Below are 14 films that contain aluminium. Their mean nearest-neighbour distance and surface energy come from calculations with SevenNet-l3i5, run in SevenNet.

| crystal | crystal structure | film | mean nearest-neighbour distance (Å) | surface energy (J/m²) |
|---|---|---|---|---|
| YAlO3(11-20) | R-3c | 8.0 Å | 1.95 | 1.20 |
| AlCo2Pt(110) | Pmmm | 8.5 Å | 2.48 | 1.64 |
| ZnAlInO4(11-20) | R3m | 8.2 Å | 1.93 | 1.03 |
| Al4CuRu(11-20) | R-3m | 4.1 Å | 2.46 | 1.30 |
| AlInAs2(10-10) | P-3m1 | 10.0 Å | 2.67 | 0.44 |
| Al6FeMo(010) | C2/m | 5.5 Å | 2.58 | 1.47 |
| Al4GeO8(001) | C2/m | 22.8 Å | 1.81 | 1.37 |
| AlN(110) | rock salt | 4.3 Å | 1.98 | 3.30 |
| AlGaO3(11-20) | R3c | 7.3 Å | 1.86 | 1.48 |
| GaAlN2(11-20) | P3m1 | 4.7 Å | 1.86 | 1.97 |
| NaLiAl2O4(010) | C2/m | 7.1 Å | 1.92 | 1.60 |
| AlGaCo2(110) | P4/mmm | 8.1 Å | 2.45 | 1.55 |
| AlBiO3(11-20) | R3c | 10.8 Å | 1.95 | 1.05 |
| Al3AsP2(11-20) | P3m1 | 5.9 Å | 2.37 | 0.86 |

- The mean nearest-neighbour distance is largest for AlInAs2(10-10) (2.67 Å) and smallest for Al4GeO8(001) (1.81 Å).
- Knowing the mean nearest-neighbour distance of a crystal here tells us little about its surface energy. The two are not clearly related.
- The mean nearest-neighbour distance alone does not fix the surface energy. AlN(110) and AlBiO3(11-20) have a similar mean nearest-neighbour distance, 1.98 Å and 1.95 Å, and still a clearly different surface energy, 3.30 J/m² and 1.05 J/m².